Below are the density and volume per atom of 17 crystals of space group Pmmm. The calculations used MACE-MPA-0 as implemented in MACE 0.3.16. The mean atomic mass is not a calculated result. It follows directly from the formula.

```json
[
  {"crystal": "Ta2AuPd", "mean atomic mass (u)": 166.32, "density (g/cm³)": 16.358, "volume per atom (Å³)": 16.88},
  {"crystal": "CoAgW2", "mean atomic mass (u)": 133.62, "density (g/cm³)": 15.104, "volume per atom (Å³)": 14.69},
  {"crystal": "AuPd3Pt", "mean atomic mass (u)": 142.26, "density (g/cm³)": 14.792, "volume per atom (Å³)": 15.97},
  {"crystal": "MnCoPdPt", "mean atomic mass (u)": 103.84, "density (g/cm³)": 12.203, "volume per atom (Å³)": 14.13},
  {"crystal": "TaGaNi3Cu3", "mean atomic mass (u)": 77.17, "density (g/cm³)": 10.240, "volume per atom (Å³)": 12.51},
  {"crystal": "Pt2RhIrO8", "mean atomic mass (u)": 67.77, "density (g/cm³)": 10.064, "volume per atom (Å³)": 11.18},
  {"crystal": "Lu2CoRuC2", "mean atomic mass (u)": 88.99, "density (g/cm³)": 9.987, "volume per atom (Å³)": 14.80},
  {"crystal": "NiCu3", "mean atomic mass (u)": 62.33, "density (g/cm³)": 8.847, "volume per atom (Å³)": 11.70},
  {"crystal": "Fe6Co5Ni", "mean atomic mass (u)": 57.37, "density (g/cm³)": 8.156, "volume per atom (Å³)": 11.68},
  {"crystal": "SrHfSnPbO6", "mean atomic mass (u)": 68.80, "density (g/cm³)": 8.121, "volume per atom (Å³)": 14.07},
  {"crystal": "Cd3Hg3Te5S", "mean atomic mass (u)": 134.09, "density (g/cm³)": 7.904, "volume per atom (Å³)": 28.17},
  {"crystal": "ZrHfTiGeO8", "mean atomic mass (u)": 43.18, "density (g/cm³)": 6.175, "volume per atom (Å³)": 11.61},
  {"crystal": "Al8CoNi7", "mean atomic mass (u)": 42.85, "density (g/cm³)": 5.951, "volume per atom (Å³)": 11.96},
  {"crystal": "ZnGeB4", "mean atomic mass (u)": 30.21, "density (g/cm³)": 5.057, "volume per atom (Å³)": 9.92},
  {"crystal": "CsNaCd8P6", "mean atomic mass (u)": 77.56, "density (g/cm³)": 4.894, "volume per atom (Å³)": 26.32},
  {"crystal": "Ca3PbSe4", "mean atomic mass (u)": 80.41, "density (g/cm³)": 4.824, "volume per atom (Å³)": 27.68},
  {"crystal": "YScB4", "mean atomic mass (u)": 29.52, "density (g/cm³)": 4.484, "volume per atom (Å³)": 10.93}
]
```

There is a tendency for the volume per atom to be larger when the mean atomic mass is higher. CoAgW2 and CsNaCd8P6 run counter to this tendency. The mean atomic mass of CoAgW2 (133.62 u) exceeds that of CsNaCd8P6 (77.56 u), whereas the volume per atom of CoAgW2 (14.69 Å³) is smaller than that of CsNaCd8P6 (26.32 Å³). TaGaNi3Cu3 and CsNaCd8P6 have nearly the same mean atomic mass, 77.17 u and 77.56 u, but clearly different volumes per atom: 12.51 Å³ and 26.32 Å³. The volume per atom ranges from 9.92 Å³ for ZnGeB4 to 28.17 Å³ for Cd3Hg3Te5S. Whether all of these crystals can be made is not shown by such calculations. Some exist only on paper.